## Crystals of space group R3m: minimum optical phonon frequency, density, band gap and maximum zone-centre phonon frequency without LO shift

For 6 crystals of space group R3m I have computed the minimum optical phonon frequency, density, band gap and maximum zone-centre phonon frequency without LO shift with AM05, using VASP. The results are collected in the table below.

```
crystal  min. optical phonon at Γ (cm⁻¹)  density (g/cm³)  band gap (eV)  max. phonon at Γ, no LO shift (cm⁻¹)
GeSe                               82.38              5.7          0.320                                   135
GeS                               103.31              4.5          0.300                                   173
InTlSeS                            40.47              7.1          0.181                                   223
GaTlSeS                            42.20              7.1          0.000                                   247
CuAgCl2                            21.45              4.6          0.413                                   254
Al2SbP                             71.84              3.5          0.412                                   412
```

- On the whole, crystals with a higher density have a smaller band gap, although there are exceptions.
- A counterexample: GeSe (density 5.7 g/cm³, band gap 0.320 eV) and GeS (density 4.5 g/cm³, band gap 0.300 eV). The density of GeSe is higher, yet its band gap is larger.
- The band gap ranges from 0.000 eV for GaTlSeS to 0.413 eV for CuAgCl2.
- The mean band gap is 0.160 eV for the 3 crystals that contain sulfur and 0.382 eV for all the others.